Titanium vacancies: calculated defect formation energy, outward shift of the neighbours and maximum shift of a host atom

For 8 titanium vacancies, the table lists the defect formation energy, outward shift of the neighbours and maximum shift of a host atom as computed with PBEsol. I ran all calculations in VASP.

| crystal | crystal structure | defect | defect formation energy (eV) | mean outward shift of neighbours (Å) | max. shift of a host atom (Å) |
|---|---|---|---|---|---|
| TiIrO4 | P-42_1m | Ti vacancy, cell of 23 atoms | 10.00 | 0.141 | 0.248 |
| Hf2Ti2C3N | R-3m | Ti vacancy, cell of 31 atoms | 9.14 | 0.065 | 0.070 |
| TiC | zinc blende | Ti vacancy, cell of 53 atoms | 8.25 | 0.266 | 0.266 |
| ZrTi3C3N | R3m | Ti vacancy (site 3 of 3), cell of 31 atoms | 7.30 | 0.081 | 0.100 |
| Ti3WO8 | Cmmm | Ti vacancy (site 1 of 2), cell of 23 atoms | 4.19 | 0.124 | 0.160 |
| Ti3NbCo8 | P-4m2 | Ti vacancy (next to 12 Co, 2 Nb and 2 Ti), cell of 23 atoms | 2.98 | -0.033 | 0.268 |
| HfTiRuN3 | P3m1 | Ti vacancy, cell of 23 atoms | 2.31 | 0.065 | 0.179 |
| HfTi2 | P-3m1 | Ti vacancy (next to 12 Ti), cell of 23 atoms | 2.15 | -0.038 | 0.140 |

I find the highest defect formation energy for the Ti vacancy in TiIrO4 and the lowest for the Ti vacancy in HfTi2, at 10.00 eV and 2.15 eV respectively. Crystals with a higher defect formation energy tend to have a larger outward shift of the neighbours as well. Compare the Ti vacancy in Hf2Ti2C3N and the Ti vacancy in Ti3WO8. The defect formation energy of the Ti vacancy in Hf2Ti2C3N is higher (9.14 eV against 4.19 eV), but its outward shift of the neighbours is smaller (0.065 Å against 0.124 Å), contrary to the tendency. I consider neutral defects only, with energies taken relative to the pure elements as the reservoirs for exchanged atoms.